# Elastic constant C44 and bulk modulus across crystals of three elements

This page collects 16 crystals of three elements together with their elastic constant C44 and bulk modulus, which we calculated with PBEsol using VASP 6.6.1.

```
crystal          structure  C44 (GPa)  bulk modulus (GPa)
Ca2BiI                P3m1       0.99                  26
Li2MgIn            Heusler      44.09                  33
Ga2CdSe4               I-4      30.20                  36
KPbF3     cubic perovskite       6.16                  44
Ge4Te3S                R3m      45.56                  45
MgCdS2                 R3m      15.22                  60
Y2Se2S               P-6m2      10.17                  60
In2SbP                R-3m      33.52                  66
YAlO3                 P3m1      56.11                 102
GaInPt        half-Heusler      24.62                 115
HfNiGe        half-Heusler      93.89                 159
NiRuSi4               R-3m      49.28                 166
Ga3InN4              P-4m2     121.31                 172
Y3ZrB8              P6/mmm     192.99                 189
TaRuSb        half-Heusler      76.66                 195
VWN                    R3m      83.67                 316
```

Y3ZrB8 shows the highest elastic constant C44 in this set, 192.99 GPa, and Ca2BiI the lowest, 0.99 GPa. The elastic constant C44 and the bulk modulus broadly move together here, with a higher elastic constant C44 typically paired with a higher bulk modulus.

The tendency does not hold for Li2MgIn and Y2Se2S. Although the elastic constant C44 of Li2MgIn is higher (44.09 GPa against 10.17 GPa), its bulk modulus is lower than that of Y2Se2S (33 GPa against 60 GPa). The same happens with Ge4Te3S and GaInPt: although the elastic constant C44 of Ge4Te3S is higher (45.56 GPa compared with 24.62 GPa), the bulk modulus of Ge4Te3S is lower, at 45 GPa against 115 GPa for GaInPt.